The following table summarizes the gap between filled and empty levels, defect formation energy and maximum atomic spin moment of 13 point defects in crystals that contain oxygen, as calculated with the unnamed code at the r2SCAN+rVV10 level.

<table>
<tr><th>crystal</th><th>crystal structure</th><th>defect</th><th>gap between filled and empty levels (eV)</th><th>defect formation energy (eV)</th><th>max. spin moment of an atom (μB)</th></tr>
<tr><td>Mn2O3</td><td>Ia-3</td><td>O vacancy, cell of 39 atoms</td><td>0.02</td><td>3.804</td><td>3.7</td></tr>
<tr><td>MoO3</td><td>P2_1/m</td><td>O vacancy (site 2 of 3), cell of 31 atoms</td><td>0.14</td><td>4.843</td><td>0.0</td></tr>
<tr><td>Na2O</td><td>antifluorite</td><td>Na vacancy, cell of 47 atoms</td><td>0.00</td><td>0.709</td><td>0.2</td></tr>
<tr><td>La2AlFeO6</td><td>R-3</td><td>Al vacancy, cell of 39 atoms</td><td>0.71</td><td>8.047</td><td>3.9</td></tr>
<tr><td>CrFeO3</td><td>R-3</td><td>Cr vacancy, cell of 39 atoms</td><td>0.24</td><td>6.888</td><td>3.8</td></tr>
<tr><td>NiO2</td><td>P-3m1</td><td>Ni vacancy, cell of 26 atoms</td><td>0.00</td><td>7.541</td><td>0.6</td></tr>
<tr><td>CoAgO2</td><td>P6_3/mmc</td><td>Co vacancy, cell of 31 atoms</td><td>0.20</td><td>5.052</td><td>0.6</td></tr>
<tr><td>ZrHfGe2O8</td><td>I-4</td><td>Ge vacancy (site 1 of 2), cell of 23 atoms</td><td>1.17</td><td>11.394</td><td>0.8</td></tr>
<tr><td>MnO</td><td>R-3m</td><td>Mn vacancy, cell of 27 atoms</td><td>0.00</td><td>1.930</td><td>4.2</td></tr>
<tr><td>Y2Mn2O7</td><td>Fd-3m</td><td>Y vacancy, cell of 43 atoms</td><td>0.07</td><td>13.726</td><td>2.6</td></tr>
<tr><td>ScInO3</td><td>R32</td><td>In vacancy, cell of 39 atoms</td><td>0.42</td><td>9.194</td><td>0.6</td></tr>
<tr><td>Sr2GaSbO6</td><td>I4/m</td><td>Sb vacancy, cell of 39 atoms</td><td>0.00</td><td>13.260</td><td>0.7</td></tr>
<tr><td>Lu3GaO6</td><td>R-3</td><td>Ga vacancy (site 2 of 2), cell of 39 atoms</td><td>0.00</td><td>10.031</td><td>0.3</td></tr>
</table>

The gap between filled and empty levels does not vary in any systematic way with the defect formation energy for these crystals. Among the crystals considered, the Y vacancy in Y2Mn2O7 has the highest defect formation energy, at 13.726 eV, while the lowest defect formation energy, 0.709 eV, is obtained for the Na vacancy in Na2O. Neutral defects are assumed throughout, and the pure elements serve as the reservoir with which atoms are exchanged.